Calculations with PBEsol, carried out in the unnamed code, provided the distance to the site's neighbours, change in volume per atom and density of states near the Fermi level of the 10 point defects in crystals that contain germanium given in the table.

| crystal | crystal structure | defect | mean distance to neighbours (Å) | change in volume (%) | DOS within 0.4 eV of the Fermi level (states/eV per atom) |
|---|---|---|---|---|---|
| GePb2C | R3m | 25% N | 2.397 | 0.604 | 0.32 |
| Si6GeC5 | Pmm2 | In-doped, cell of 48 atoms | 2.181 | 2.029 | 0.06 |
| Si3Ge5Pb2 | I-4m2 | 20% P | 2.512 | -1.453 | 0.28 |
| Si7Ge4C | Cm | 25% Ga | 2.385 | -0.404 | 0.16 |
| Ge2Sn | P3m1 | B-doped, cell of 24 atoms | 2.196 | -4.028 | 0.13 |
| Ge3Sn5 | P-43m | P-doped, cell of 32 atoms | 2.644 | 0.086 | 0.14 |
| GeSb2Te4 | R-3m | Si-doped, cell of 28 atoms | 2.891 | -1.424 | 0.41 |
| V3Ge | Pm-3n | Ga-doped, cell of 32 atoms | 2.645 | 0.172 | 1.30 |
| Pt2SiGe | Pm | Au-doped, cell of 32 atoms | 2.731 | 0.796 | 0.28 |
| Si5Ge5Pb2 | P3m1 | Ga-doped, cell of 36 atoms | 2.346 | -2.137 | 0.10 |

Where the distance to the site's neighbours is larger, the density of states near the Fermi level is mostly higher too. Counter to this tendency, the density of states near the Fermi level of P-doped Ge3Sn5 (0.14 states/eV per atom) is lower than that of GePb2C with 25% N (0.32 states/eV per atom), even though the distance to the site's neighbours of P-doped Ge3Sn5 is larger (2.644 Å vs 2.397 Å). Although the distances to the site's neighbours of P-doped Ge3Sn5 and Ga-doped V3Ge are almost equal, at 2.644 Å and 2.645 Å, their densities of states near the Fermi level are clearly different, at 0.14 states/eV per atom and 1.30 states/eV per atom. With 1.30 states/eV per atom, Ga-doped V3Ge has the highest density of states near the Fermi level of all crystals in the table, whereas the density of states near the Fermi level of In-doped Si6GeC5 is lowest, at 0.06 states/eV per atom.